# Results for crystals of space group P6_3mc: mean nearest-neighbour distance, elastic constant C33 and lattice parameter c

Using GPAW with r2SCAN, we computed the mean nearest-neighbour distance, elastic constant C33 and lattice parameter c of 10 crystals of space group P6_3mc. The table gives the values.

```
crystal  mean nearest-neighbour distance (Å)  C33 (GPa)  c (Å)
KSnSb                                   3.12      34.09  13.08
HgCdTe2                                 2.84      68.46  15.15
NaSnP                                   2.72      46.08  11.63
NaSnSb                                  3.03      29.94  11.85
KSnP                                    2.83      49.47  12.75
KSnAs                                   2.92      43.01  12.79
HgZnTe2                                 2.69      83.36  14.70
ZnHgS2                                  2.39     126.21  13.29
HgS                                     2.57      88.22  13.73
ZnHgSe2                                 2.51     103.98  13.87
```

At the top of the range for elastic constant C33 was ZnHgS2 with 126.21 GPa. At the bottom was NaSnSb with 29.94 GPa. As a tendency, a larger mean nearest-neighbour distance went with a lower elastic constant C33 in this table. HgCdTe2 and NaSnP went against the tendency. The mean nearest-neighbour distance was larger for HgCdTe2 (2.84 Å) than for NaSnP (2.72 Å), while the elastic constant C33 of HgCdTe2 (68.46 GPa) was higher than that of NaSnP (46.08 GPa). The 5 crystals that contain tin had a mean elastic constant C33 of 40.52 GPa, the others one of 94.05 GPa. In the series KSnP 49.47 GPa, KSnAs 43.01 GPa, KSnSb 34.09 GPa, where one element moved down its group, the elastic constant C33 decreased at every step.